Below are the change in volume per atom and distance to the site's neighbours of 11 point defects in crystals that contain aluminium. Each value was computed with PBEsol in GPAW.

\begin{tabular}{lrrrr}
\hline
crystal & crystal structure & defect & change in volume (\%) & mean distance to neighbours (Å) \\
\hline
AlCo2Rh & Pmmm & 25\% Ag & 1.7 & 2.620 \\
MnAlCoSi & F-43m & Bi-doped, cell of 32 atoms & 3.6 & 2.536 \\
AlAgTe2 & R-3m & Bi-doped, cell of 28 atoms & 0.4 & 2.927 \\
VAlC2 & P6\_3mc & 6.25\% N & -0.8 & 1.956 \\
Al3NO3 & R-3m & Ge-doped, cell of 28 atoms & 7.5 & 2.266 \\
Al2GaSb3 & P3m1 & 25\% Zn & -1.4 & 2.610 \\
Al3InP4 & P-4m2 & Sn-doped, cell of 32 atoms & 0.1 & 2.553 \\
V3Al3N8 & R3 & 6.25\% C & 0.0 & 1.830 \\
GaAlAs2 & Cm & Ge-doped, −0.8\% biaxial strain in the (100) plane, cell of 32 atoms & 0.5 & 2.445 \\
Al2CS & R3m & 25\% P & 0.3 & 1.779 \\
AlGaSbAs & Pmm2 & 12.5\% Se & -0.5 & 2.579 \\
\hline
\end{tabular}

No crystal in the table exceeds the distance to the site's neighbours of Bi-doped AlAgTe2, which is 2.927 Å, and none falls below that of Al2CS with 25% P, which is 1.779 Å. Here the change in volume per atom and the distance to the site's neighbours do not vary together in any recognizable way.